# Comparing elastic constant C13 and lattice parameter c across crystals with the wurtzite structure

Here we have calculated the elastic constant C13 and lattice parameter c for 10 crystals with the wurtzite structure, using MACE-MPA-0+D3(BJ) as the method and MACE as the program, and collected the results in a table.

| crystal | C13 (GPa) | c (Å) |
|---|---|---|
| GaSb | 29.34 | 7.06 |
| ZnTe | 30.86 | 7.08 |
| CdSe | 31.31 | 7.09 |
| MgSe | 36.20 | 6.80 |
| InP | 39.42 | 6.85 |
| BP | 42.30 | 5.28 |
| ZnS | 45.16 | 6.24 |
| AgH | 79.95 | 5.16 |
| CdO | 84.78 | 5.71 |
| ZnO | 104.10 | 5.28 |

As a rule of thumb for this table, a larger lattice parameter c mostly comes with a lower elastic constant C13, even if not every pair of crystals follows it. An exception can be found in CdSe and GaSb. With 7.09 Å, CdSe has a larger lattice parameter c than GaSb with 7.06 Å, yet its elastic constant C13 (31.31 GPa) is higher than the elastic constant C13 of GaSb (29.34 GPa). If we sort the table by elastic constant C13, ZnO comes out on top with 104.10 GPa, and GaSb sits at the bottom with 29.34 GPa.